Crystals that contain nitrogen compared by transverse speed of sound, formation energy and minimum optical phonon frequency

Below are the transverse speed of sound, formation energy and minimum optical phonon frequency of 11 crystals that contain nitrogen. They come from PBE calculations in the unnamed code.

```
crystal    structure  transverse speed of sound (km/s)  formation energy (eV/atom)  min. optical phonon at Γ (cm⁻¹)
Sc2GaN3         P3m1                               3.5                      −1.209                             73.8
Zr3Hf2N5        R-3m                               4.0                      −1.707                             91.2
ScInN2          P3m1                               3.1                      −0.754                            120.1
NbCr2WN2      P4/nmm                               3.6                      −0.450                             43.7
Zr3Hf3N8        Imm2                               3.3                      −1.533                             63.4
ZrTiN2O           Cc                               4.1                      −1.948                            146.8
NbMo3C2N2       P3m1                               5.1                      −0.377                            133.4
Al2PN          P-4m2                               4.8                      −0.713                            211.3
Sr3Mg3N4        P2/m                               3.0                      −0.528                             63.5
YInN2         P4/nmm                               3.8                      −0.689                             89.2
NbN          WC type                               5.1                      −1.136                            504.0
```

Transverse speed of sound and minimum optical phonon frequency mostly rise together. A higher transverse speed of sound usually comes with a higher minimum optical phonon frequency. Compare NbCr2WN2 with ScInN2. The transverse speed of sound of NbCr2WN2 is higher, at 3.6 km/s against 3.1 km/s. But its minimum optical phonon frequency is lower, at 43.7 cm⁻¹ against 120.1 cm⁻¹. On average, the transverse speed of sound is 4.6 km/s for the 3 crystals that contain niobium. For the rest, it is 3.7 km/s.